# A look at defect formation energy and gap between filled and empty levels in selenium vacancies

Here are 13 selenium vacancies with their defect formation energy and gap between filled and empty levels. Every value comes from a PBE calculation run in Quantum ESPRESSO 7.5.

```json
[
  {"crystal": "MgPbTeSe", "crystal structure": "R3m", "defect": "Se vacancy, cell of 27 atoms", "defect formation energy (eV)": 2.5, "gap between filled and empty levels (eV)": 0.669},
  {"crystal": "Cs2Se5", "crystal structure": "P2_12_12_1", "defect": "Se vacancy (site 5 of 5), cell of 27 atoms", "defect formation energy (eV)": -0.7, "gap between filled and empty levels (eV)": 1.041},
  {"crystal": "KNaLi2Se2", "crystal structure": "P4mm", "defect": "Se vacancy (site 2 of 2), cell of 23 atoms", "defect formation energy (eV)": 4.2, "gap between filled and empty levels (eV)": 0.541},
  {"crystal": "Sc2TeSe2", "crystal structure": "–", "defect": "Se vacancy (6-fold site), sheet, cell of 34 atoms", "defect formation energy (eV)": 3.9, "gap between filled and empty levels (eV)": 0.414},
  {"crystal": "Na2SeO4", "crystal structure": "Fddd", "defect": "Se vacancy, cell of 27 atoms", "defect formation energy (eV)": 10.5, "gap between filled and empty levels (eV)": 1.971},
  {"crystal": "Se", "crystal structure": "P3_121", "defect": "Se vacancy, cell of 26 atoms", "defect formation energy (eV)": 1.1, "gap between filled and empty levels (eV)": 0.303},
  {"crystal": "LiPSe2", "crystal structure": "Cc", "defect": "Se vacancy (2-fold site), +2.4% biaxial strain in the (100) plane, cell of 31 atoms", "defect formation energy (eV)": 1.0, "gap between filled and empty levels (eV)": 0.952},
  {"crystal": "Hg2SeS", "crystal structure": "P3m1", "defect": "Se vacancy, cell of 35 atoms", "defect formation energy (eV)": 1.8, "gap between filled and empty levels (eV)": 0.000},
  {"crystal": "Bi2SeO2", "crystal structure": "I4/mmm", "defect": "Se vacancy, cell of 24 atoms", "defect formation energy (eV)": 2.5, "gap between filled and empty levels (eV)": 0.000},
  {"crystal": "Cd5Se2S3", "crystal structure": "R3m", "defect": "Se vacancy (site 2 of 2), cell of 29 atoms", "defect formation energy (eV)": 2.7, "gap between filled and empty levels (eV)": 0.914},
  {"crystal": "Li2Se", "crystal structure": "Immm", "defect": "Se vacancy, +0.5% biaxial strain in the (110) plane, cell of 23 atoms", "defect formation energy (eV)": 0.7, "gap between filled and empty levels (eV)": 1.091},
  {"crystal": "As4Se3S3", "crystal structure": "–", "defect": "Se vacancy (site 3 of 3), sheet, cell of 29 atoms", "defect formation energy (eV)": 1.0, "gap between filled and empty levels (eV)": 0.993},
  {"crystal": "Zn2SeS", "crystal structure": "P-4m2", "defect": "Se vacancy, −1% biaxial strain in the (001) plane, cell of 31 atoms", "defect formation energy (eV)": 3.2, "gap between filled and empty levels (eV)": 1.710}
]
```

In this table, defect formation energy and gap between filled and empty levels show no clear connection. The defects here are neutral, and their energies refer to atoms exchanged with the pure elements.